For 11 crystals that contain copper, the formation energy, minimum direct gap and mean nearest-neighbour distance are given in the following table. The values were obtained from calculations with LDA in GPAW.

```
crystal,formation energy (eV/atom),minimum direct gap (eV),mean nearest-neighbour distance (Å)
LuCuS2 (P3m1),-1.490,1.88,2.335
AlCuS2 (I-42d),-0.941,1.86,2.254
NbCu3Se4 (P-43m),-0.485,1.78,2.405
VCu3S4 (P-43m),-0.703,1.43,2.212
NbCu3Te4 (P-43m),-0.257,1.38,2.554
K3Cu3P2 (R-3m),-0.344,1.19,2.615
RbCuPb2Cl6 (P4/mmm),-0.900,1.01,2.872
CuSiSbS (R3m),-0.206,0.93,2.272
GaCuS2 (I-42d),-0.697,0.82,2.257
ZnCu2GeS4 (I-42m),-0.574,0.45,2.245
NaLiCu2Se2 (P4mm),-0.632,0.38,2.573
```

A clear link between formation energy and mean nearest-neighbour distance is not apparent in this set of crystals.